Using VASP with RPBE, I obtained the density of states near the Fermi level and volume per atom of 6 crystals that contain titanium, listed in the table below.

```
crystal   structure  DOS within 0.2 eV of the Fermi level (states/eV per atom)  volume per atom (Å³)
TiN       rock salt                                                       0.44                   9.8
ZrTi3Si4         Pm                                                       0.32                  16.0
ScTiN2         Pmmn                                                       0.33                  10.7
LaYTi2O6      Fm-3m                                                       0.46                  12.4
TiSi           Cmmm                                                       0.59                  14.9
TiC          P6_3mc                                                       0.12                  12.2
```

In this table I see no clear relation between the density of states near the Fermi level and the volume per atom. The lowest density of states near the Fermi level in this set is that of TiC (0.12 states/eV per atom), and the highest is that of TiSi (0.59 states/eV per atom).